**Computed maximum gap near the Fermi level, change in volume per atom and distance to the site's neighbours in point defects in crystals that contain antimony**

The following table gives the maximum gap near the Fermi level, change in volume per atom and distance to the site's neighbours of 19 point defects in crystals that contain antimony. Every value in it was calculated with PBEsol in the unnamed plane-wave code.

| crystal | crystal structure | defect | max. gap near the Fermi level (eV) | change in volume (%) | mean distance to neighbours (Å) |
|---|---|---|---|---|---|
| ScPtSb | half-Heusler | Hf-doped, cell of 48 atoms | 0.693 | 0.142 | 2.69 |
| YPtSb | half-Heusler | Ag-doped, cell of 48 atoms | 0.349 | 0.584 | 2.87 |
| LaSbO4 | Pbcn | Ta-doped, cell of 48 atoms | 3.174 | −0.239 | 2.00 |
| Bi2Sb4Te7Se2 | P1 | Hf-doped, cell of 30 atoms | 0.333 | −0.667 | 2.83 |
| AlGa2Sb3 | C222_1 | 25% Mg | 0.338 | 2.396 | 2.76 |
| Zr3Ni3Sb4 | I-43d | Pt-doped, cell of 40 atoms | 0.405 | 1.156 | 2.73 |
| Al3In4Sb7 | Cm | Ge-doped, cell of 42 atoms | 0.314 | −0.963 | 2.60 |
| Cs3K2AgSb2 | R-3m | Au-doped, cell of 32 atoms | 1.089 | −0.266 | 2.66 |
| NaSbSe2 | R-3m | P-doped, cell of 64 atoms | 0.587 | −0.467 | 2.85 |
| Al3In2Sb5 | R3m | 7.14% Si | 0.429 | −0.332 | 2.62 |
| Zr2InPd2Sb | I-42d | Cu-doped, cell of 24 atoms | 0.350 | −0.796 | 2.70 |
| GaAlSb2 | I-42d | Sn-doped, cell of 32 atoms | 0.583 | 0.045 | 2.63 |
| ScNiSb | half-Heusler | Pt-doped, cell of 48 atoms | 0.204 | 1.031 | 2.69 |
| CdSbS2Br | C2/m | 25% Si | 0.402 | −1.298 | 2.50 |
| Cu2BiSbS4 | Pmn2_1 | Mg-doped, cell of 32 atoms | 0.480 | −0.645 | 2.50 |
| Al4SbAs3 | P-42m | 6.25% Si, +1.5% biaxial strain in the (001) plane | 0.396 | −0.590 | 2.47 |
| KSbO3 | R-3 | Ag-doped, cell of 40 atoms | 1.889 | 0.722 | 2.74 |
| Hf2AlPt2Sb | I-42d | Y-doped, cell of 24 atoms | 0.933 | 1.569 | 3.01 |
| MgTiNi2Sb2 | I-42d | 12.5% Te | 0.375 | 0.223 | 2.82 |

I can make out no clear relation between change in volume per atom and maximum gap near the Fermi level in this table. The maximum gap near the Fermi level ranges from 0.204 eV for Pt-doped ScNiSb up to 3.174 eV for Ta-doped LaSbO4.